## Results: electron affinity, surface energy and ionisation energy of films with (110) faces

This section reports the electron affinity, surface energy and ionisation energy of 14 films with (110) faces. The values were calculated with GPAW with local orbitals, using PBE.

| crystal | crystal structure | film | electron affinity (eV) | surface energy (J/m²) | ionisation energy (eV) |
|---|---|---|---|---|---|
| AgIO4(110) | I-42m | 14.7 Å | 6.19 | 0.178 | 6.600 |
| TiSnS4(110) | Imma | 10.2 Å | 5.38 | 0.276 | 6.194 |
| HgSe(110) | zinc blende | 6.7 Å | 4.58 | 0.215 | 5.294 |
| MgSnAs2(110) | I-42d | 6.5 Å | 4.57 | 0.598 | 5.057 |
| CdS(110) | zinc blende | 10.5 Å | 4.45 | 0.434 | 6.021 |
| CuInS2(110) | I-42d | 9.9 Å | 4.33 | 0.488 | 4.927 |
| In2Se3(110) | Imm2 | 7.7 Å | 4.22 | 0.339 | 5.749 |
| TiPtGe(110) | half-Heusler | 4.2 Å | 4.16 | 1.775 | 4.297 |
| GaSb(110) | zinc blende | 11.0 Å | 3.89 | 0.479 | 4.363 |
| AlCuS2(110) | I-42d | 9.4 Å | 3.82 | 0.557 | 5.315 |
| InCuSe2(110) | I-42d | 4.2 Å | 3.79 | 0.344 | 5.041 |
| MgSnPb4S6(110) | P2/m | 3.6 Å | 3.33 | 0.506 | 3.637 |
| NaCl(110) | rock salt | 8.0 Å | 2.13 | 0.359 | 6.353 |
| K2BrCl(110) | P4/mmm | 9.8 Å | 1.57 | 0.154 | 6.045 |

The ionisation energies range from 3.637 eV for MgSnPb4S6(110) to 6.600 eV for AgIO4(110). An inverse relation between ionisation energy and surface energy is observed: a higher ionisation energy mostly goes with a lower surface energy. Compare NaCl(110) and HgSe(110): the ionisation energy is higher for NaCl(110) (6.353 eV against 5.294 eV), whereas the surface energy of NaCl(110) is higher (0.359 J/m² against 0.215 J/m²). This does not follow the tendency. TiPtGe(110) and GaSb(110) have nearly the same ionisation energy (4.297 eV and 4.363 eV) but clearly different surface energies (1.775 J/m² and 0.479 J/m²).